Calculated work function and mean nearest-neighbour distance for films with (11-20) faces that contain antimony

Let's start with the table. It holds the work function and mean nearest-neighbour distance of 10 films with (11-20) faces that contain antimony, all computed with PBE in VASP 6.6.1.

| crystal | crystal structure | film | work function (eV) | mean nearest-neighbour distance (Å) |
|---|---|---|---|---|
| BiSb(11-20) | – | 9 Å, Bi at the surface | 3.853 | 2.968 |
| InAu2SnSb2(11-20) | R3m | 9.7 Å | 4.211 | 2.814 |
| Mn2BiSb(11-20) | P-6m2 | 8.4 Å | 4.244 | 2.745 |
| Sb(11-20) | – | 9 Å, Sb at the surface | 4.319 | 2.899 |
| MnSb(11-20) | NiAs type | 6.1 Å | 4.330 | 2.710 |
| TlSbTe2(11-20) | R-3m | 6.7 Å | 4.340 | 3.133 |
| InSb2P3(11-20) | P-6m2 | 9.3 Å | 4.537 | 2.507 |
| InAuSb2(11-20) | R3m | 9.0 Å | 4.664 | 2.718 |
| PtSb(11-20) | NiAs type | 6.3 Å | 4.729 | 2.688 |
| AlBSbAs(11-20) | R3m | 5.8 Å | 4.917 | 2.195 |

As a rough pattern, crystals with a larger mean nearest-neighbour distance tend to have a smaller work function, though not every pair follows it. One pair that breaks the pattern is TlSbTe2(11-20) and InAu2SnSb2(11-20). The mean nearest-neighbour distance of TlSbTe2(11-20) is 3.133 Å and that of InAu2SnSb2(11-20) is 2.814 Å, yet the work function of TlSbTe2(11-20), 4.340 eV, is larger than the 4.211 eV of InAu2SnSb2(11-20).